Crystals of space group P-4m2 that contain sulfur: volume per atom, band gap and density

Below are the volume per atom, band gap and density of 10 crystals of space group P-4m2 that contain sulfur. They were calculated, not measured. The method was PBE, and the program was GPAW 26.7.0. Mean atomic masses come from the formulas alone. No calculation was needed for them.

\begin{tabular}{lrrrr}
\hline
crystal & volume per atom (Å³) & band gap (eV) & density (g/cm³) & mean atomic mass (u) \\
\hline
Nb3SnS8 & 19.717 & 0.00 & 4.59 & 54.5 \\
ZnHgS2 & 23.324 & 0.52 & 5.88 & 82.5 \\
Zr2HfVS8 & 19.780 & 0.00 & 4.68 & 55.7 \\
NaLi2AgS2 & 18.938 & 1.59 & 3.05 & 34.8 \\
Mg4Te3S & 31.094 & 2.10 & 3.42 & 64.0 \\
Hf3SnS8 & 21.191 & 0.00 & 5.95 & 75.9 \\
Ba3Sr3Pb2S2 & 40.879 & 0.00 & 4.68 & 115.3 \\
Be2TeS & 18.443 & 1.67 & 4.00 & 44.4 \\
Zn2SeS & 21.807 & 1.50 & 4.60 & 60.4 \\
ZrSnS4 & 21.977 & 0.00 & 4.26 & 56.4 \\
\hline
\end{tabular}

Crystals with a higher mean atomic mass mostly have a higher density as well. An exception appears with Mg4Te3S and Nb3SnS8. With 64.0 u, Mg4Te3S has the higher mean atomic mass, while Nb3SnS8 has 54.5 u. The density of Mg4Te3S, 3.42 g/cm³, is lower than the 4.59 g/cm³ of Nb3SnS8. The volume per atom of Mg4Te3S is 31.094 Å³. For Nb3SnS8 it is 19.717 Å³. This difference outweighs the heavier atoms of Mg4Te3S. As a result, Mg4Te3S is less dense than Nb3SnS8. A further counterexample is Ba3Sr3Pb2S2 compared with Hf3SnS8. The mean atomic mass of Ba3Sr3Pb2S2 is 115.3 u. The mean atomic mass of Hf3SnS8 is 75.9 u. Even so, the density of Ba3Sr3Pb2S2 is lower: 4.68 g/cm³ for Ba3Sr3Pb2S2 against 5.95 g/cm³ for Hf3SnS8. Despite heavier atoms, Ba3Sr3Pb2S2 has the lower density. This follows from its volume per atom of 40.879 Å³. The corresponding value for Hf3SnS8 is 21.191 Å³. The volume ratio exceeds the mass ratio.

The band gaps here come from PBE. They are usually smaller than measured band gaps.